**Computed formation energy and density of states near the Fermi level for crystals that contain lead**

For 14 crystals that contain lead, the table lists formation energy and density of states near the Fermi level. These are calculated values, obtained with PBE+D3(BJ) in VASP 6.6.1. Just to be clear, the mean atomic masses are not computed results but are simply derived from the formulae.

```
crystal     structure  mean atomic mass (u)  formation energy (eV/atom)  DOS within 0.2 eV of the Fermi level (states/eV per atom)
MnPbF6         P4/mmm                    47                       -2.15                                                       0.17
Al2GePbI2        P3m1                    98                       -0.21                                                       0.29
GePb2C           P3m1                   125                        1.06                                                       0.41
VPbSe3S          P3m1                    88                       -0.27                                                       0.60
ZrPbPBr        Pmn2_1                   102                       -0.77                                                       0.42
PdPb2          I4/mmm                   174                       -0.15                                                       0.60
CdPbTe2         P-6m2                   144                       -0.08                                                       0.05
TiZnPbS4          R3m                    64                       -0.81                                                       0.47
TiPb2Se2S4      P-3m1                    83                       -0.44                                                       0.46
GePbAs2          P3m1                   107                        0.14                                                       0.15
Ta2PbS6          C2/m                    85                       -0.87                                                       0.24
GePbI6           P312                   130                       -0.59                                                       0.78
HfPbPN            R3m                   108                       -0.62                                                       0.30
Tl2GePbTe2        R3m                   157                        0.10                                                       0.16
```

The density of states near the Fermi level ranges from 0.05 states/eV per atom for CdPbTe2 up to 0.78 states/eV per atom for GePbI6. I can't see any clear relation between formation energy and density of states near the Fermi level in this table.